The following table lists 9 crystals that contain germanium together with their elastic constant C12, mean nearest-neighbour distance, density and elastic constant C13, values that were obtained from PET-MAD-S 1.6 calculations carried out in UPET.

```
crystal,C12 (GPa),mean nearest-neighbour distance (Å),density (g/cm³),C13 (GPa)
GeO2 (rutile),165,1.877,6.22,169
WMoSiGe (P3m1),108,2.510,10.28,150
Si5Ge2C3 (I-4m2),84,2.015,3.87,110
ZnGeO3 (R-3),163,1.895,6.27,99
Li8GeO6 (P6_3cm),47,1.875,2.69,46
GePb3 (P-4m2),24,2.830,7.87,31
SiGe11 (P3m1),41,2.446,5.04,24
Ge2Sn3PbC2 (R3m),45,2.325,6.73,23
Ge2SnPb5C4 (P3m1),32,2.415,8.41,12
```

Of all the crystals listed, GeO2 shows the highest elastic constant C12 (165 GPa), while the lowest elastic constant C12 belongs to GePb3 (24 GPa). The elastic constant C13 and the elastic constant C12 broadly move together in this set, so that crystals with a higher elastic constant C13 mostly show a higher elastic constant C12 as well. GePb3 runs against this tendency: its elastic constant C13 of 31 GPa is higher than that of Ge2Sn3PbC2 (23 GPa), yet its elastic constant C12, 24 GPa, is lower than the 45 GPa found for Ge2Sn3PbC2. The 3 crystals that contain oxygen have a mean elastic constant C12 of 125 GPa, while the remaining ones have a mean of 56 GPa.